# Calculated density, formation energy, lattice parameter c and volume per atom for crystals of the WC type that contain hafnium

The table below lists the density, formation energy, lattice parameter c and volume per atom of 9 crystals of the WC type that contain hafnium, all calculated with PBEsol in VASP 6.6.1.

| crystal | density (g/cm³) | formation energy (eV/atom) | c (Å) | volume per atom (Å³) |
|---|---|---|---|---|
| HfAl | 9.0 | -0.2044 | 4.8366 | 19.0 |
| ZrHf | 10.2 | 0.0002 | 5.0639 | 22.0 |
| HfV | 10.8 | 0.3913 | 4.4790 | 17.7 |
| HfGa | 11.0 | -0.2841 | 4.5910 | 18.7 |
| HfCr | 11.1 | 0.5280 | 4.3022 | 17.2 |
| HfSe | 11.4 | -1.2891 | 3.5915 | 18.7 |
| HfMo | 12.4 | 0.3618 | 4.1378 | 18.4 |
| HfC | 12.4 | -0.2521 | 2.8825 | 12.8 |
| HfN | 13.7 | -1.5728 | 2.8756 | 11.6 |

Crystals with a higher density mostly have a smaller lattice parameter c. This does not hold for ZrHf and HfAl, though: the density of ZrHf is higher (10.2 g/cm³ compared with 9.0 g/cm³), yet its lattice parameter c is larger than that of HfAl (5.0639 Å compared with 4.8366 Å). Looking at the density, the two ends are HfN (13.7 g/cm³) and HfAl (9.0 g/cm³).